**Crystals that contain silver: calculated shear modulus, bulk modulus and formation energy**

This table gives the shear modulus, bulk modulus and formation energy of 7 crystals that contain silver. Every value was computed with PBEsol using GPAW.

```
crystal	structure	shear modulus (GPa)	bulk modulus (GPa)	formation energy (eV/atom)
CuAgCl2	P-4m2	3.98	47	-0.41
NaBeAgSnSe4	I-4	13.58	47	-0.49
Li2AlAg	Heusler	20.63	49	-0.14
AgGaS2	I-42d	21.19	74	-0.52
Al2CuAgS4	I-4	27.56	83	-0.79
MgAgF3	cubic perovskite	39.43	88	-2.42
TiAlAgIr	F-43m	42.39	186	-0.50
```

Mean bulk modulus: 106 GPa for the 3 crystals that contain aluminium, 64 GPa for the others. Bulk modulus and shear modulus tend to rise together here: where the bulk modulus is higher, the shear modulus is usually higher too.